The table below lists the minimum optical phonon frequency and Debye temperature of 8 crystals of space group Cmmm that contain nitrogen, all of which I calculated with PET-OMat-S in UPET 0.3.1.

| crystal | min. optical phonon at Γ (cm⁻¹) | elastic Debye temperature (K) |
|---|---|---|
| ZrHfNb2N4 | -47.21 | 509.3 |
| Zr3VN4 | -54.03 | 628.5 |
| ZrV3N4 | -172.36 | 722.5 |
| Zr3MoN4 | -74.71 | 566.0 |
| Ti3MoN4 | -187.55 | 703.4 |
| ZrMo3N4 | -275.45 | 433.3 |
| Hf3MoN4 | -84.10 | 451.6 |
| ZrHf2VN4 | -41.83 | 528.1 |

Comparing the Debye temperature with the minimum optical phonon frequency, I did not see a consistent pattern in these crystals. The minimum optical phonon frequency ranges from -275.45 cm⁻¹ for ZrMo3N4 to -41.83 cm⁻¹ for ZrHf2VN4.

I have listed imaginary phonon frequencies as negative numbers in the table. Wherever one appears, the structure is not stable in this form.